The values in the table below are the volume per atom, formation energy and minimum direct gap of 8 crystals that contain tellurium, calculated with PBE using VASP. The mean atomic mass is listed only for reference, since it follows from the formula rather than from the calculations.

| crystal | volume per atom (Å³) | formation energy (eV/atom) | mean atomic mass (u) | minimum direct gap (eV) |
|---|---|---|---|---|
| In2CdTe4 (I-4) | 37.24 | -0.38 | 122 | 0.82 |
| Zn8Te3Se3S2 (Pm) | 24.86 | -0.59 | 75 | 0.49 |
| Mg6HgTe7 (R3m) | 34.80 | -0.77 | 89 | 0.81 |
| Mg2Cd2TeSe3 (Cm) | 29.94 | -0.86 | 80 | 1.02 |
| Sc2GeTe3S (Imm2) | 27.79 | -0.88 | 82 | 0.39 |
| Mg6Te5S (Cm) | 32.27 | -0.94 | 68 | 1.99 |
| SrPbTe2 (R-3m) | 36.95 | -1.06 | 138 | 1.56 |
| Na4TeO5 (P-1) | 12.82 | -1.55 | 30 | 2.09 |

The minimum direct gap ranges from 0.39 eV for Sc2GeTe3S up to 2.09 eV for Na4TeO5. The formation energy and the minimum direct gap broadly run against each other here, so that a higher formation energy usually comes with a smaller minimum direct gap. An example that does not follow the pattern is In2CdTe4, whose formation energy of -0.38 eV/atom exceeds the -0.88 eV/atom of Sc2GeTe3S, while the minimum direct gap of In2CdTe4 (0.82 eV) is larger than that of Sc2GeTe3S (0.39 eV).

It is worth remembering that some of these crystals exist only on paper, and calculations of this kind don't show whether all of them can be made.